Oxygen vacancies and their outward shift of the neighbours, maximum shift of a host atom and density of states near the Fermi level

Here we have 7 oxygen vacancies, and for each of them the outward shift of the neighbours, maximum shift of a host atom and density of states near the Fermi level as calculated with PBEsol. The calculations were run in VASP 6.6.1.

\begin{tabular}{lrrrrr}
\hline
crystal & crystal structure & defect & mean outward shift of neighbours (Å) & max. shift of a host atom (Å) & DOS within 0.4 eV of the Fermi level (states/eV per atom) \\
\hline
Ti2NbWO8 & Cmmm & O vacancy (next to 1 Nb, 1 Ti and 1 W), cell of 23 atoms & -0.091 & 0.19 & 0.409 \\
CuO & P4\_2/mmc & O vacancy, +1.5\% biaxial strain in the (001) plane, cell of 31 atoms & -0.137 & 0.14 & 0.568 \\
Mn2SO & R-3m & O vacancy, cell of 27 atoms & -0.097 & 0.10 & 0.608 \\
Ir3RuO8 & Immm & O vacancy (site 1 of 3), cell of 23 atoms & -0.108 & 0.18 & 0.488 \\
TiVO4 & P-42\_1m & O vacancy (next to 2 Ti and 1 V), cell of 23 atoms & 0.302 & 0.37 & 0.400 \\
TiIrO4 & P-42\_1m & O vacancy (next to 1 Ir and 2 Ti), cell of 23 atoms & 0.205 & 0.33 & 0.373 \\
Ba2CuHgO4 & P4/mmm & O vacancy (6-fold site), cell of 31 atoms & -0.036 & 0.14 & 0.158 \\
\hline
\end{tabular}

The largest maximum shift of a host atom in the table belongs to the O vacancy in TiVO4, at 0.37 Å, and the smallest to the O vacancy in Mn2SO, at 0.10 Å. The maximum shift of a host atom and the outward shift of the neighbours tend to move together. A larger maximum shift of a host atom usually comes with a larger outward shift of the neighbours, but not in every case. One exception is the O vacancy in CuO compared with the O vacancy in Mn2SO. Although the maximum shift of a host atom of the O vacancy in CuO is larger, at 0.14 Å against 0.10 Å, its outward shift of the neighbours of -0.137 Å is smaller than the -0.097 Å of the O vacancy in Mn2SO.